The table below lists the net spin moment per atom and band gap of 7 crystals of space group P6_3/mmc that contain chlorine, as I calculated them with PBEsol in VASP 6.6.1.

```
crystal,net moment per atom (μB),band gap (eV)
CsCuCl3,0.20,0.000
TiClF,0.35,0.000
RbNiCl3,0.40,0.823
CsNiCl3,0.40,0.925
RbCuCl3,0.20,0.000
Rb3Mo2Cl9,0.29,0.650
Rb3Cr2Cl9,0.43,1.529
```

The net spin moment per atom tends to grow with the band gap, with some exceptions. I note Rb3Mo2Cl9 and TiClF as one departure from the rule. The band gap of Rb3Mo2Cl9 (0.650 eV) is larger than that of TiClF (0.000 eV), and still its net spin moment per atom, 0.29 μB, is smaller than 0.35 μB.